## A comparison of maximum gap near the Fermi level and defect formation energy in point defects in crystals that contain caesium

Listed below are the maximum gap near the Fermi level and defect formation energy of 7 point defects in crystals that contain caesium, as obtained from calculations at the r2SCAN level with GPAW.

| crystal | crystal structure | defect | max. gap near the Fermi level (eV) | defect formation energy (eV) |
|---|---|---|---|---|
| Cs2ScCoBr6 | P-3m1 | Cs interstitial, cell of 31 atoms | 0.7 | 1.24 |
| Cs2PtBr6 | Fm-3m | Br vacancy, cell of 35 atoms | 0.8 | 1.49 |
| Cs2PtC2 | P-3m1 | C vacancy, cell of 29 atoms | 0.9 | 4.10 |
| CsRbTeSe4 | Cm | Te-on-Se antisite (site 1 of 2), cell of 28 atoms | 1.2 | 0.22 |
| CsCaH3 | cubic perovskite | Ca vacancy, cell of 39 atoms | 3.2 | 7.67 |
| CsSrCl3 | Cmcm | Cl vacancy (4-fold site), cell of 29 atoms | 4.3 | 4.85 |
| Cs3RbF4 | Pm-3m | F vacancy (next to 4 Cs and 2 Rb), cell of 31 atoms | 4.8 | 6.24 |

In the majority of cases, the crystals of larger maximum gap near the Fermi level are also those of higher defect formation energy. An exception is the Te-on-Se antisite in CsRbTeSe4. Its maximum gap near the Fermi level (1.2 eV) is larger than that of the Br vacancy in Cs2PtBr6 (0.8 eV), yet its defect formation energy, 0.22 eV, is lower than the 1.49 eV of the Br vacancy in Cs2PtBr6. Of all entries, the Ca vacancy in CsCaH3 has the highest defect formation energy and the Te-on-Se antisite in CsRbTeSe4 the lowest defect formation energy, at 7.67 eV and 0.22 eV respectively.